### Calculated volume per atom and formation energy in crystals that contain zinc

This table covers 13 crystals that contain zinc. For each crystal it gives volume per atom and formation energy, as calculated with PBE in VASP 6.6.1.

\begin{tabular}{lrrr}
\hline
crystal & structure & volume per atom (Å³) & formation energy (eV/atom) \\
\hline
ZnCd3Te4 & P3m1 & 34.6 & -0.440 \\
Zn2Hg3Pb3Se8 & Cmm2 & 32.2 & -0.355 \\
ZnCd4TeSe4 & R3m & 29.8 & -0.573 \\
Zn6CdTe5Se2 & R3m & 28.7 & -0.497 \\
Zn8Te3Se4S & P3m1 & 25.3 & -0.587 \\
Zn4TeSeS2 & R3m & 23.3 & -0.645 \\
Zn5TeSeS3 & Imm2 & 22.6 & -0.679 \\
Zn6InBi & R-3m & 20.1 & 0.119 \\
Dy2Zn2CoRh & Pnma & 18.2 & -0.504 \\
Ti4ZnGaC2 & P-6m2 & 13.9 & -0.688 \\
Zn3Cu & P6\_3/mmc & 13.8 & -0.065 \\
CaZn3O4 & Pm & 13.6 & -1.759 \\
Zn4GaNi5 & P4/m & 12.2 & -0.275 \\
\hline
\end{tabular}

In this table the formation energy and the volume per atom show no clear relation.